# Summary of elastic constant C44, minimum optical phonon frequency and Debye temperature for crystals with the spinel structure

The following table gives elastic constant C44, minimum optical phonon frequency and Debye temperature for 8 crystals with the spinel structure. These are calculated values, obtained with MACE at the MACE-MPA-0 level.

```
crystal   C44 (GPa)  min. optical phonon at Γ (cm⁻¹)  elastic Debye temperature (K)
La2CdS4        18.8                               23                          211.5
CuRh2Te4       20.8                               64                          196.6
Cr2FeTe4       22.0                               61                          196.4
V2ZnSe4        24.2                              -54                          237.8
V2HgS4         31.4                              -49                          282.5
Mg2ZrO4        65.6                              136                          527.3
ZnIn2O4        68.3                               74                          419.5
Zr2SiN4       121.4                              -47                          682.6
```

The data suggest that the elastic constant C44 is generally higher for crystals with a higher Debye temperature. This does not hold for every pair. La2CdS4 has the higher Debye temperature (211.5 K against 196.4 K for Cr2FeTe4), yet its elastic constant C44 is lower: 18.8 GPa against 22.0 GPa.

The phonon table reports imaginary frequencies as negative numbers. A structure showing such a value is not stable in the form considered.